Computed change in volume per atom, distance to the site's neighbours and maximum gap near the Fermi level for point defects in crystals that contain antimony

For 14 point defects in crystals that contain antimony, the change in volume per atom, distance to the site's neighbours and maximum gap near the Fermi level were calculated with r2SCAN in the unnamed plane-wave code and are given in the table.

| crystal | crystal structure | defect | change in volume (%) | mean distance to neighbours (Å) | max. gap near the Fermi level (eV) |
|---|---|---|---|---|---|
| KSbO3 | R-3 | Pb-doped, cell of 40 atoms | 1.8 | 2.7479 | 3.26 |
| CdSbS2Br | C2/m | 16.7% Se | 0.0 | 2.6517 | 1.88 |
| Al4GaSb5 | Imm2 | Te-doped, cell of 30 atoms | 0.9 | 2.7692 | 1.22 |
| GaAlSb2 | I-42d | Hg-doped, cell of 40 atoms | 0.6 | 2.7672 | 0.99 |
| Al4SbAsP2 | Pm | Se-doped, cell of 32 atoms | 0.1 | 2.5543 | 0.86 |
| Al2In2SbAs3 | Pmm2 | Se-doped, cell of 32 atoms | 1.0 | 2.6724 | 0.60 |
| GaCdSbSe | R3m | 25% Ag | -1.4 | 2.6562 | 0.59 |
| YPtSb | half-Heusler | Co-doped, cell of 48 atoms | -0.7 | 2.7595 | 0.56 |
| Al3Ga4Sb7 | R3m | Mg-doped, cell of 42 atoms | 0.7 | 2.7614 | 0.54 |
| Ga4SnSb2Te | I-42m | I-doped, cell of 32 atoms | 2.2 | 2.9803 | 0.33 |
| Ga4GeSb2Se | I-42m | Sn-doped, cell of 40 atoms | 0.0 | 2.5879 | 0.24 |
| La2Zn2SbAsO2 | P4mm | In-doped, cell of 32 atoms | 1.7 | 2.9134 | 0.22 |
| CuSbS2 | Pnma | Ge-doped, cell of 32 atoms | 0.1 | 2.5121 | 0.20 |
| InSb | zinc blende | 12.5% Gd | 3.2 | 2.9708 | 0.20 |

The change in volume per atom and the maximum gap near the Fermi level appear unrelated across these crystals.